Results for crystals that contain mercury: elastic constants C11

For 11 crystals that contain mercury, the following table gives the elastic constants C11 as calculated with PET-OMat-S in UPET. The formula fixes the mean atomic mass, so this column does not depend on the calculations.

```json
[
  {"crystal": "AuHg2Bi", "structure": "F-43m", "mean atomic mass (u)": 201.78, "C11 (GPa)": 44},
  {"crystal": "HgPb3Te4", "structure": "R-3m", "mean atomic mass (u)": 166.57, "C11 (GPa)": 29},
  {"crystal": "HgTe", "structure": "zinc blende", "mean atomic mass (u)": 164.09, "C11 (GPa)": 50},
  {"crystal": "CsHg4As3", "structure": "P4/mmm", "mean atomic mass (u)": 145.00, "C11 (GPa)": 36},
  {"crystal": "Hg5Se3S2", "structure": "I-4m2", "mean atomic mass (u)": 130.40, "C11 (GPa)": 69},
  {"crystal": "MgHg3Te2Se2", "structure": "P3m1", "mean atomic mass (u)": 129.90, "C11 (GPa)": 56},
  {"crystal": "Cd2HgTe2Se", "structure": "I-4m2", "mean atomic mass (u)": 126.60, "C11 (GPa)": 61},
  {"crystal": "HgSnSe2", "structure": "R-3m", "mean atomic mass (u)": 119.31, "C11 (GPa)": 69},
  {"crystal": "Zn5HgTe4Se2", "structure": "P3m1", "mean atomic mass (u)": 99.65, "C11 (GPa)": 71},
  {"crystal": "Cd2HgS3", "structure": "P3m1", "mean atomic mass (u)": 86.93, "C11 (GPa)": 81},
  {"crystal": "Zn2HgSe2S", "structure": "I-4m2", "mean atomic mass (u)": 86.89, "C11 (GPa)": 89}
]
```

On the whole, the mean atomic mass falls as the elastic constant C11 rises, with some exceptions. An exception is Hg5Se3S2: its elastic constant C11 of 69 GPa is higher than that of Cd2HgTe2Se (61 GPa), while its mean atomic mass of 130.40 u is higher than that of Cd2HgTe2Se (126.60 u). The elastic constant C11 is highest for Zn2HgSe2S, at 89 GPa, and lowest for HgPb3Te4, at 29 GPa.